We list below the electron affinity, ionisation energy and layer spacing of 12 sheets that contain sulfur. None of these numbers is measured: all come from rVV10 calculations run in the unnamed plane-wave code.

```
crystal                    form  electron affinity (eV)  ionisation energy (eV)  layer spacing (Å)
Nb2S5                  2 layers                   5.902                   6.695              5.947
SnS2                   3 layers                   5.523                   6.779              5.852
Hf2TiSe4S2             2 layers                   5.488                   5.671              6.069
InS                    3 layers                   5.294                   6.078              8.121
ZrHf2Se4S2             2 layers                   5.177                   5.848              6.124
ZrS3                   2 layers                   4.977                   6.157              9.001
AgBP2S6                2 layers                   4.663                   5.820              6.395
As2Te2S     parallel, Te over S                   4.399                   5.075              9.716
MoSeS                  3 layers                   4.310                   5.297              6.472
InSbS                  2 layers                   4.157                   5.435              5.601
GeS                    3 layers                   3.611                   5.119              5.382
SnS                    2 layers                   3.491                   4.720              5.759
```

Knowing the electron affinity of a crystal in this table tells us little about its layer spacing. The layer spacing is largest for As2Te2S, at 9.716 Å, and smallest for GeS, at 5.382 Å.